Results for nitrogen interstitials (maximum shift of a host atom, defect formation energy and density of states near the Fermi level)

I calculated the maximum shift of a host atom, defect formation energy and density of states near the Fermi level of 11 nitrogen interstitials with PBEsol, using the unnamed plane-wave code, and the values are collected in the table below.

```
crystal,crystal structure,defect,max. shift of a host atom (Å),defect formation energy (eV),DOS within 0.4 eV of the Fermi level (states/eV per atom)
HfB2,P6/mmm,"N interstitial, cell of 55 atoms",0.46,3.8,0.120
HfH2,I4/mmm,"N interstitial, cell of 25 atoms",0.15,0.0,0.251
HfTa2Si6,C222,"N interstitial, cell of 37 atoms",0.30,0.7,0.277
Cu3Ge,P6_3/mmc,"N interstitial, cell of 25 atoms",0.40,2.4,0.291
Al3Cu2,C2/m,"N interstitial, cell of 36 atoms",0.31,-0.8,0.307
Ta2NbC3,P-3m1,"N interstitial, cell of 25 atoms",0.20,3.9,0.311
Cu3Sn,P6_3/mmc,"N interstitial, cell of 25 atoms",0.28,2.3,0.314
Al7Ni,C2/m,"N interstitial, cell of 33 atoms",0.16,-0.9,0.398
Nb15In,Pm-3m,"N interstitial, cell of 33 atoms",0.41,-2.3,0.999
Th3Al2,P4/mbm,"N interstitial, cell of 31 atoms",0.35,-2.4,1.015
TiW,P2_1/m,"N interstitial, cell of 33 atoms",0.31,-2.8,1.085
```

The maximum shift of a host atom ranges from 0.15 Å for the N interstitial in HfH2 up to 0.46 Å for the N interstitial in HfB2. Defect formation energy and maximum shift of a host atom don't seem to be connected here in any obvious way. I treated the defects as neutral and took the pure elements as the source and sink of exchanged atoms.